**Calculated elastic constant C13 and maximum zone-centre phonon frequency without LO shift of crystals that contain oxygen**

For 13 crystals that contain oxygen, the elastic constant C13 and maximum zone-centre phonon frequency without LO shift were calculated in SevenNet 0.13.0 with SevenNet-l3i5. The results are tabulated here.

```
crystal,C13 (GPa),"max. phonon at Γ, no LO shift (cm⁻¹)"
BaSc2Si2O8 (P-3),46.98,997.9
LiTaO3 (R-3c),104.44,886.7
Ta2CdO6 (P4_2/mnm),140.59,843.6
Mg6WTeO12 (R-3),81.03,805.0
Ca2TiVO6 (P4/mmm),119.87,673.2
Ca6Ti2ZnCoO12 (R32),55.27,664.9
Mg2AlGa3O8 (R-3m),92.54,662.2
Zr4TiO10 (R-3m),197.69,642.4
ZrO2 (P4_2/nmc),48.95,637.1
CaSc2HfO6 (R3),90.92,632.3
BaRu2SnO6 (P4/mmm),136.96,574.6
MgZnCdO3 (P3m1),101.35,498.9
YCd4AsO4 (P4/mmm),48.71,422.0
```

For BaSc2Si2O8 the maximum zone-centre phonon frequency without LO shift is 997.9 cm⁻¹, the highest maximum zone-centre phonon frequency without LO shift listed. For YCd4AsO4 it is 422.0 cm⁻¹, the lowest maximum zone-centre phonon frequency without LO shift listed. In this set, the maximum zone-centre phonon frequency without LO shift is no guide to the elastic constant C13. The maximum zone-centre phonon frequency without LO shift of Ca2TiVO6 and of Ca6Ti2ZnCoO12 is almost equal, 673.2 cm⁻¹ against 664.9 cm⁻¹. The elastic constant C13 is not: 119.87 GPa against 55.27 GPa.